**Volumes per atom of crystals of two elements**

Below are the volumes per atom of 14 crystals of two elements. They come from PET-MAD-S 1.6+D3(BJ) calculations in UPET. Unlike the other columns, the mean atomic mass needs no calculation. The formula gives it.

\begin{tabular}{lrrr}
\hline
crystal & structure & mean atomic mass (u) & volume per atom (Å³) \\
\hline
NaSb & P2\_1/c & 72.4 & 28.393 \\
LiBr & wurtzite & 43.4 & 24.214 \\
CuBr & wurtzite & 71.7 & 22.111 \\
Mg2Ge & antifluorite & 40.4 & 21.093 \\
YF3 & ReO3 type & 36.5 & 20.457 \\
SiP2 & Pbam & 30.0 & 20.117 \\
SiO2 & Ima2 & 20.0 & 17.491 \\
Ga3Fe & P4\_2/mnm & 66.3 & 15.311 \\
RuO4 & P-43n & 33.0 & 15.193 \\
RuO4 & C2/c & 33.0 & 15.182 \\
Li3P & P6\_3/mmc & 12.9 & 14.171 \\
GeF4 & C2/c & 29.7 & 13.750 \\
TiO2 & Pbca & 26.6 & 10.626 \\
HC & P-3m1 & 6.5 & 6.129 \\
\hline
\end{tabular}

A trend links the two properties. When the mean atomic mass is higher, the volume per atom is usually larger as well. An exception is Ga3Fe. Its mean atomic mass of 66.3 u is higher than the 36.5 u of YF3. Its volume per atom of 15.311 Å³ is smaller than the 20.457 Å³ of YF3.